Table of net spin moment per atom, degree of spin polarisation near the Fermi level and density of states near the Fermi level: crystals that contain nickel

For 6 crystals that contain nickel, the net spin moment per atom, degree of spin polarisation near the Fermi level and density of states near the Fermi level were calculated with MS2 using VASP, and the table gives the results.

| crystal | net moment per atom (μB) | degree of spin polarisation (%) | DOS within 0.2 eV of the Fermi level (states/eV per atom) |
|---|---|---|---|
| Ni3Pt (Cu3Au type) | 0.69 | 69 | 1.11 |
| GaNi2Ru (Heusler) | 0.44 | 34 | 0.93 |
| FeNi (R-3m) | 1.68 | 65 | 0.87 |
| CdNi2Ru (Heusler) | 0.59 | 30 | 0.86 |
| Fe5Co3NiPt (P4mm) | 2.11 | 59 | 0.69 |
| CoNiSiGe (P4mm) | 0.20 | 1 | 0.33 |

- The density of states near the Fermi level ranges from 0.33 states/eV per atom for CoNiSiGe to 1.11 states/eV per atom for Ni3Pt.
- Where the degree of spin polarisation near the Fermi level is higher, the density of states near the Fermi level is usually higher too.
- Compare FeNi with GaNi2Ru: the degree of spin polarisation near the Fermi level is 65 % against 34 %, while the density of states near the Fermi level is 0.87 states/eV per atom against 0.93 states/eV per atom, so FeNi has the lower density of states near the Fermi level despite the higher degree of spin polarisation near the Fermi level.